Calculated change in volume per atom, substitution energy and distance to the site's neighbours of gold-doped crystals

This page collects calculated change in volume per atom, substitution energy and distance to the site's neighbours for 14 gold-doped crystals. The calculations were carried out in MACE at the MACE-MPA-0 level.

```
crystal   crystal structure                      defect  change in volume (%)  substitution energy (eV)  mean distance to neighbours (Å)
CoSi                  P2_13  Au-doped, cell of 32 atoms                   2.7                       3.0                            2.630
Al6Co                I4/mmm  Au-doped, cell of 35 atoms                   2.4                       0.9                            2.618
Co                      hcp  Au-doped, cell of 36 atoms                   2.1                       1.0                            2.576
SiC                  P6_3mc  Au-doped, cell of 32 atoms                   2.0                       4.3                            2.091
Ge3N4                P6_3/m  Au-doped, cell of 42 atoms                   1.9                       5.8                            2.039
SrIr2           cubic Laves  Au-doped, cell of 24 atoms                   1.2                      -0.6                            2.854
HfZn2           cubic Laves  Au-doped, cell of 24 atoms                   1.0                      -0.1                            2.650
HgPt5P               P4/mmm  Au-doped, cell of 28 atoms                   0.7                       0.2                            2.918
Cu3Pd            Cu3Au type  Au-doped, cell of 32 atoms                   0.6                       0.3                            2.661
AlCu3Pt4             I4/mmm  Au-doped, cell of 32 atoms                   0.6                       0.5                            2.742
Ru                      hcp  Au-doped, cell of 36 atoms                   0.5                       1.5                            2.745
FeNi6Pt               Fm-3m  Au-doped, cell of 32 atoms                   0.5                       0.9                            2.580
Ag3Pt            Cu3Au type  Au-doped, cell of 32 atoms                   0.5                      -0.2                            2.922
Ag                      fcc  Au-doped, cell of 27 atoms                  -0.1                      -0.2                            2.943
```

Of all crystals in the table, Au-doped SrIr2 has the lowest substitution energy (-0.6 eV) and Au-doped Ge3N4 the highest (5.8 eV). In general, the distance to the site's neighbours is smaller where the substitution energy is higher. An exception is found for Au-doped Ru and Au-doped HfZn2: the substitution energy of Au-doped Ru is higher (1.5 eV against -0.1 eV), yet its distance to the site's neighbours is larger (2.745 Å against 2.650 Å). Only neutral defects are considered, and atoms are taken to be exchanged with the pure elements in the energies given.